Here are 8 crystals that contain gallium with their band gaps, calculated with r2SCAN using VASP 6.6.1. Relaxation of the structures was done earlier, with PBEsol. Unlike the other columns, the mean atomic mass is simply worked out from the formula.

```
crystal      structure  band gap (eV)  mean atomic mass (u)
GaInCu2O4         R-3m           0.80                    47
GaInAsP           P3m1           0.75                    73
Ga2In2Te3Se       Fmm2           0.00                   104
LuAlGa2S6           R3           1.72                    53
TiAl2GaO6           R3           0.00                    27
GaCu6Sn           Pmm2           0.00                    71
AlGa2As3          Imm2           1.38                    65
Sc2GaBN4          Imm2           0.00                    28
```

Taking the 3 crystals that contain aluminium, the mean band gap is 1.03 eV, against 0.31 eV for the rest. The mean atomic mass and the band gap don't seem to be related in any clear way here.